# Computed substitution energy and distance to the site's neighbours for a set of point defects in crystals that contain nitrogen

The table contains 12 point defects in crystals that contain nitrogen. For each crystal it shows the substitution energy and distance to the site's neighbours, calculated with MACE-MPA-0 in MACE.

```
crystal    crystal structure                      defect  substitution energy (eV)  mean distance to neighbours (Å)
Al2In2PN3                 Cm   O-doped, cell of 32 atoms                      -2.5                           1.8552
Zr4HfN5                 I4/m   O-doped, cell of 40 atoms                      -1.5                           2.3943
Zr2Hf2N3                 R3m   O-doped, cell of 28 atoms                      -1.4                           2.3182
ZnSiN2                 I-42d  Li-doped, cell of 32 atoms                      -0.4                           2.0716
ZrN                rock salt  Ti-doped, cell of 32 atoms                       0.3                           2.2358
B2PN                      Cm   C-doped, cell of 24 atoms                       1.4                           1.6772
GaAlN2                  P3m1  Zn-doped, cell of 32 atoms                       1.5                           2.0153
Ta2NbN3                P-62m   W-doped, cell of 36 atoms                       1.8                           2.1609
MnSiN2                Pna2_1  Ga-doped, cell of 32 atoms                       2.1                           1.9389
Sc3InN4               P4/mmm   C-doped, cell of 32 atoms                       3.4                           2.2953
Si2N2O                Cmc2_1  Cl-doped, cell of 30 atoms                       4.1                           2.1537
AlGa5N6                 P3m1  Ge-doped, cell of 48 atoms                       5.1                           2.2606
```

There is no clear trend linking the distance to the site's neighbours to the substitution energy in this set of crystals. Averaged over the 3 crystals that contain zirconium, the distance to the site's neighbours is 2.3161 Å. Averaged over the rest, it is 2.0476 Å.

The defects are neutral, and their energies are for atoms exchanged with the pure elements.